**The effective electron mass and band gap of crystals that contain oxygen**

For this report, the effective electron mass and band gap of 11 crystals that contain oxygen were calculated with LAK using VASP 6.6.1, and the results are collected in the following table. The geometries were not relaxed as part of these calculations, but had been relaxed beforehand with r2SCAN. It should be said that the mean atomic mass does not come from the calculations but simply from the formula of each crystal.

<table>
<tr><th>crystal</th><th>structure</th><th>mean atomic mass (u)</th><th>electron mass (mₑ)</th><th>band gap (eV)</th></tr>
<tr><td>Mg2PbS3O12</td><td>P6_3/m</td><td>30</td><td>1.50</td><td>4.81</td></tr>
<tr><td>ZrHf2SiO8</td><td>Cmmm</td><td>50</td><td>1.09</td><td>3.23</td></tr>
<tr><td>Zr3HfO8</td><td>Amm2</td><td>48</td><td>0.91</td><td>4.82</td></tr>
<tr><td>Y7ScO12</td><td>Pm</td><td>43</td><td>0.81</td><td>3.46</td></tr>
<tr><td>Si3SnO8</td><td>P-4m2</td><td>28</td><td>0.69</td><td>4.19</td></tr>
<tr><td>SiO2</td><td>P6_3/mmc</td><td>20</td><td>0.61</td><td>5.59</td></tr>
<tr><td>AlNO4</td><td>P3_121</td><td>17</td><td>0.54</td><td>6.48</td></tr>
<tr><td>SiGeO4</td><td>P-6m2</td><td>27</td><td>0.54</td><td>4.94</td></tr>
<tr><td>HfWO5</td><td>I4mm</td><td>63</td><td>0.50</td><td>2.04</td></tr>
<tr><td>HfGeO4</td><td>Pmmn</td><td>53</td><td>0.33</td><td>2.07</td></tr>
<tr><td>BaMgSn2O6</td><td>P4/mmm</td><td>50</td><td>0.24</td><td>2.38</td></tr>
</table>

The two ends of the range of band gap are AlNO4, with the largest band gap of 6.48 eV, and HfWO5, with the smallest band gap of 2.04 eV. The band gap and the mean atomic mass appear to be inversely linked, since a larger band gap generally comes with a lower mean atomic mass in this set. Zr3HfO8 does not follow this trend, however: its band gap is larger than that of Si3SnO8 (4.82 eV against 4.19 eV), yet its mean atomic mass, 48 u, is higher than the 28 u of Si3SnO8. The 4 crystals that contain hafnium have a mean band gap of 3.04 eV, compared with 4.55 eV for the rest.

These calculations cannot tell whether every one of these crystals can be produced, and some of them are known only as hypothetical structures.